## Density of states near the Fermi level and Fermi velocity for a set of crystals of space group I4mm

Using FLEUR with LDA, I obtained density of states near the Fermi level and Fermi velocity for 10 crystals of space group I4mm. These are listed in the table. I took the crystal structures from a previous relaxation with PBEsol.

| crystal | DOS within 0.2 eV of the Fermi level (states/eV per atom) | mean Fermi velocity (×10⁵ m/s) |
|---|---|---|
| YZnPt | 0.5 | 5.2 |
| AlCoNi | 1.3 | 2.0 |
| TiVCd | 1.0 | 2.5 |
| WSiGe | 0.2 | 4.9 |
| HfVCd | 1.0 | 2.6 |
| LuVCd | 1.5 | 1.7 |
| PtMoSi | 0.9 | 3.9 |
| MoSiC | 0.4 | 4.7 |
| ZrHfZn | 1.0 | 3.4 |
| FeCoNi | 1.3 | 2.5 |

Sorting by density of states near the Fermi level shows a tendency: the crystals with a higher density of states near the Fermi level mostly have a lower Fermi velocity. An exception is YZnPt: its density of states near the Fermi level (0.5 states/eV per atom) is higher than that of WSiGe (0.2 states/eV per atom), yet its Fermi velocity (5.2 ×10⁵ m/s) is higher than that of WSiGe (4.9 ×10⁵ m/s). Of all the crystals, YZnPt has the highest Fermi velocity, at 5.2 ×10⁵ m/s, and LuVCd has the lowest, at 1.7 ×10⁵ m/s.